This table covers 8 point defects in crystals that contain cobalt. Their density of states near the Fermi level and maximum atomic spin moment come from vdW-DF-cx calculations run in SIESTA. All calculations use structures previously relaxed with PBEsol.

| crystal | crystal structure | defect | DOS within 0.4 eV of the Fermi level (states/eV per atom) | max. spin moment of an atom (μB) |
|---|---|---|---|---|
| ZnCoO2 | P-4m2 | O interstitial, cell of 33 atoms | 0.5 | 2.3 |
| HfCoNiSi2 | C2/m | Co-on-Hf antisite, cell of 30 atoms | 0.7 | 0.3 |
| LaCo2P2 | I4/mmm | La vacancy, cell of 24 atoms | 0.8 | 0.3 |
| Co3W | P6_3/mmc | Pd-doped, cell of 24 atoms | 0.8 | 0.3 |
| Fe3CoNi8 | Pmmm | 12.5% Al | 0.9 | 2.8 |
| Fe7Co4Ni3 | P4/mmm | 14.3% Zn | 1.0 | 2.7 |
| VCoSb | half-Heusler | Mo-doped, cell of 24 atoms | 1.0 | 1.4 |
| NbCo4Mo | F-43m | Zr-doped, cell of 24 atoms | 1.6 | 0.0 |

In this table, the density of states near the Fermi level and the maximum atomic spin moment show no clear relation. The highest density of states near the Fermi level in the table belongs to Zr-doped NbCo4Mo, at 1.6 states/eV per atom, and the lowest to the O interstitial in ZnCoO2, at 0.5 states/eV per atom.